A table of net spin moment per atom and density of states near the Fermi level for crystals of space group R3m that contain nitrogen

I ran PBE calculations in CP2K 2026.2 for 6 crystals of space group R3m that contain nitrogen, and the table below gives the net spin moment per atom and density of states near the Fermi level that came out of them. For the structures, I took the ones previously relaxed with PBEsol. I included the mean atomic mass, though it comes from the formula alone and not from the calculations.

| crystal | net moment per atom (μB) | DOS within 0.2 eV of the Fermi level (states/eV per atom) | mean atomic mass (u) |
|---|---|---|---|
| Zr2VMo2N5 | 0.1 | 0.495 | 49.53 |
| Hf2VMo2N5 | 0.0 | 0.470 | 66.99 |
| Ti2Cr2MoN5 | 0.0 | 0.963 | 36.57 |
| NbCrCN | 0.5 | 0.272 | 42.73 |
| NaTiBrN | 0.2 | 0.333 | 41.19 |
| HfTi2Cr2N5 | 0.0 | 0.889 | 44.83 |

The 3 crystals that contain molybdenum have a mean net spin moment per atom of 0.0 μB, while the others average 0.2 μB. The density of states near the Fermi level tends to move opposite to the net spin moment per atom, in the sense that crystals whose net spin moment per atom is larger mostly have a lower density of states near the Fermi level. An example that does not follow the pattern is Zr2VMo2N5, whose net spin moment per atom of 0.1 μB exceeds the 0.0 μB of Hf2VMo2N5, while the density of states near the Fermi level of Zr2VMo2N5 (0.495 states/eV per atom) is higher than that of Hf2VMo2N5 (0.470 states/eV per atom).